# Band gap and effective hole mass of crystals of space group C2/m

The table below gives band gap and effective hole mass for 8 crystals of space group C2/m, calculated with LDA using SIESTA. The atomic positions and cell shapes were taken from a prior relaxation with r2SCAN. No calculation went into the mean atomic mass. It is derived from the formula of each crystal.

```
crystal        mean atomic mass (u)  band gap (eV)  hole mass (mₑ)
TaGaO4                           52          4.091             2.8
Mg2TaN3                          45          1.085             0.5
Ga4GeO8                          37          2.132             3.0
Sc2AlInN4                        36          1.453             0.6
Y2Ti2O7                          35          3.816             1.8
Y2Sc4Al3InN10                    35          0.885             0.5
Sc3GaN4                          33          0.456             0.5
Al4GeO8                          24          3.863             4.1
```

TaGaO4 has the largest band gap in the table, at 4.091 eV. The smallest band gap belongs to Sc3GaN4, at 0.456 eV. Across the table, a larger effective hole mass tends to go with a larger band gap.

Compare Ga4GeO8 with TaGaO4. Although Ga4GeO8 has the larger effective hole mass (3.0 mₑ, against 2.8 mₑ), its band gap of 2.132 eV is smaller than the 4.091 eV of TaGaO4. Averaging the band gap over the 4 crystals that contain oxygen gives 3.476 eV. The same average over the other crystals gives 0.970 eV.